# Films with (11-20) faces: ionisation energy, electron affinity and minimum direct gap

We calculated the ionisation energy, electron affinity and minimum direct gap of 10 films with (11-20) faces with HSE06, using VASP. The results are collected in the table. Structure relaxation had been done in advance, with PBEsol.

```
crystal,crystal structure,film,ionisation energy (eV),electron affinity (eV),minimum direct gap (eV)
KLuF4(11-20),R-3m,3.9 Å,9.6,1.2,8.366
AlP(11-20),wurtzite,3.9 Å,6.5,3.5,3.189
Al3In2P5(11-20),R3m,4.0 Å,6.2,3.5,2.944
Tl2BrCl(11-20),R-3m,9.1 Å,6.0,2.3,3.754
CdHgTeS(11-20),–,"9 Å, S at the surface",5.9,4.6,1.267
HgTe(11-20),wurtzite,4.6 Å,5.6,3.3,2.324
AlGa2As3(11-20),P3m1,10.1 Å,5.5,4.1,1.779
HgCdTe2(11-20),R3m,6.9 Å,5.5,3.7,1.748
YScIn2N4(11-20),–,"7 Å, Y at the surface",4.8,2.6,2.205
ScInN2(11-20),–,"8 Å, N at the surface",4.4,3.5,0.912
```

Crystals with a higher ionisation energy mostly had a larger minimum direct gap as well, though not in every case. Comparing CdHgTeS(11-20) with YScIn2N4(11-20) gave an exception. CdHgTeS(11-20) had a higher ionisation energy, 5.9 eV against 4.8 eV, and still a minimum direct gap that was smaller, 1.267 eV against 2.205 eV.